Point defects in crystals that contain silicon: calculated density of states near the Fermi level, distance to the site's neighbours and change in volume per atom

I calculated the density of states near the Fermi level, distance to the site's neighbours and change in volume per atom of 8 point defects in crystals that contain silicon with PBEsol, using VASP, and collect the results in the table below.

| crystal | crystal structure | defect | DOS within 0.4 eV of the Fermi level (states/eV per atom) | mean distance to neighbours (Å) | change in volume (%) |
|---|---|---|---|---|---|
| Ti3TaSi4 | Pmmm | Zr-doped, cell of 32 atoms | 0.586 | 2.8256 | 1.493 |
| AlMoSi | P3_212 | In-doped, cell of 27 atoms | 0.450 | 2.7416 | 1.788 |
| ZrTiPd2Si4 | Pm | 25% Ge | 0.444 | 2.7055 | 2.815 |
| TiNi2PdSi4 | Pm | 12.5% Al | 0.593 | 2.6638 | 0.748 |
| Si3Pb | R3m | 16.7% As | 0.387 | 2.6471 | 2.733 |
| Si2GeC | R3m | 12.5% Sb | 0.212 | 2.3839 | 10.377 |
| NiPtSi | half-Heusler | Pd-doped, cell of 24 atoms | 0.443 | 2.3785 | −0.075 |
| WSiC2 | R3m | 14.3% Fe | 0.430 | 1.9690 | −1.543 |

Crystals with a larger distance to the site's neighbours tend to have a higher density of states near the Fermi level as well, although the trend is not strict. The trend breaks down for In-doped AlMoSi relative to TiNi2PdSi4 with 12.5% Al. Its distance to the site's neighbours is larger, at 2.7416 Å against 2.6638 Å, but its density of states near the Fermi level is lower, at 0.450 states/eV per atom against 0.593 states/eV per atom. Of the crystals in the table, 3 contain titanium. Their density of states near the Fermi level averages 0.541 states/eV per atom, against 0.384 states/eV per atom for all others.